Calculated band gap and layer spacing of sheets that contain bismuth

Here are 11 sheets that contain bismuth with their band gap and layer spacing. Every value comes from a PBE+D3(BJ) calculation run in Quantum ESPRESSO.

| crystal | form | band gap (eV) | layer spacing (Å) |
|---|---|---|---|
| Bi3Se4 | 2 layers | 0.0 | 12.4686 |
| Bi2Se2S | parallel, Se over Se | 0.7 | 10.3792 |
| BiSbTe3 | turned 180°, Te over Sb | 0.5 | 10.2635 |
| Bi2S3 | turned 180°, S over S | 1.0 | 10.1444 |
| Bi2TeSeS | 2 layers | 0.5 | 9.6158 |
| BiSbSe3 | 3 layers | 0.3 | 9.4632 |
| BiTeI | 3 layers | 0.9 | 6.8631 |
| BiBr3 | 2 layers | 2.9 | 6.4589 |
| BiTeCl | 2 layers | 1.1 | 6.2776 |
| LiBiCl4 | 3 layers | 2.9 | 5.9126 |
| NaBiCl4 | 2 layers | 2.8 | 5.7831 |

- No crystal in the table exceeds the layer spacing of Bi3Se4, at 12.4686 Å, and none falls below that of NaBiCl4, at 5.7831 Å.
- The band gap generally moves against the layer spacing. Crystals with a larger layer spacing mostly show a smaller band gap, even if not all of them do.
- Compare Bi2Se2S with BiSbSe3. Bi2Se2S has a larger layer spacing, 10.3792 Å against 9.4632 Å, and still its band gap, at 0.7 eV, is larger than that of BiSbSe3, at 0.3 eV.
- Split the table in two. The 3 crystals that contain chlorine average 5.9911 Å in layer spacing, the others 9.4571 Å.